Using UPET 0.3.1 with PET-OMAD-S, the surface energy and mean nearest-neighbour distance were calculated for 13 films that contain iodine, and the table below presents them side by side.

| crystal | crystal structure | film | surface energy (J/m²) | mean nearest-neighbour distance (Å) |
|---|---|---|---|---|
| Cu2IN(100) | I-4m2 | 5.3 Å | 0.43 | 1.988 |
| Zn2PI(11-20) | P3m1 | 8.1 Å | 0.31 | 2.365 |
| YTi2S4I(101) | P4/mmm | 12.4 Å | 0.29 | 2.402 |
| Li3ICl2(110) | I4/mmm | 8.2 Å | 0.05 | 2.514 |
| CuI(110) | zinc blende | 6.3 Å | 0.12 | 2.532 |
| PtI2(110) | P2_1/c | 10.3 Å | 0.21 | 2.601 |
| PdPtSbI(11-20) | P3m1 | 8.5 Å | 0.43 | 2.662 |
| BaIF(100) | P4/nmm | 6.9 Å | 0.35 | 2.874 |
| La2Al2I(11-20) | P6_3/mmc | 6.5 Å | 0.77 | 2.952 |
| BaSrPI(11-20) | R3m | 4.6 Å | 0.47 | 2.962 |
| CsI3(001) | Pnma | 10.1 Å | 0.08 | 3.115 |
| InI(001) | Cmcm | 7.0 Å | 0.19 | 3.200 |
| CsI(110) | rock salt | 5.4 Å | 0.12 | 3.625 |

The mean nearest-neighbour distance ranges from 1.988 Å for Cu2IN(100) up to 3.625 Å for CsI(110), so these two crystals mark the smallest and the largest mean nearest-neighbour distance in the table. The mean nearest-neighbour distance does not appear to follow the surface energy in any clear way for these crystals.